The maximum gap near the Fermi level, distance to the site's neighbours and change in volume per atom of 10 point defects in crystals that contain tellurium were calculated with PBE+D3(BJ), using GPAW 26.7.0, and are given in the table.

| crystal | crystal structure | defect | max. gap near the Fermi level (eV) | mean distance to neighbours (Å) | change in volume (%) |
|---|---|---|---|---|---|
| MoTe4Br | P-1 | Cl-doped, cell of 24 atoms | 0.223 | 2.760 | -0.988 |
| GaIn3Te2Se2 | P3m1 | 12.5% I | 0.316 | 2.975 | 0.708 |
| MoTeSe | P-6m2 | Cl-doped, cell of 24 atoms | 0.366 | 2.500 | -0.254 |
| PbBi2Sb2Te7 | P3m1 | Mg-doped, cell of 36 atoms | 0.385 | 2.975 | -0.974 |
| Ga2TeSe | R3m | 7.69% Cl, −1% biaxial strain in the (0001) plane | 0.437 | 2.603 | -0.302 |
| Bi2TeSe2 | R-3m | 25% As | 0.462 | 3.066 | -2.922 |
| Ga4TeSe3 | P3m1 | S-doped, cell of 48 atoms | 0.466 | 2.399 | -0.456 |
| Mo2TeSeS2 | P3m1 | Ta-doped, −3% biaxial strain in the (0001) plane, cell of 24 atoms | 0.473 | 2.392 | 0.315 |
| WTeSe | P-6m2 | Bi-doped, cell of 24 atoms | 0.587 | 2.841 | 1.365 |
| Y2Bi2Te3Se3 | Cm | I-doped, cell of 30 atoms | 0.668 | 3.332 | 1.829 |

Between maximum gap near the Fermi level and distance to the site's neighbours the table shows no evident link. The distance to the site's neighbours of I-doped Y2Bi2Te3Se3, 3.332 Å, is the largest in the table. That of Ta-doped Mo2TeSeS2, 2.392 Å, is the smallest.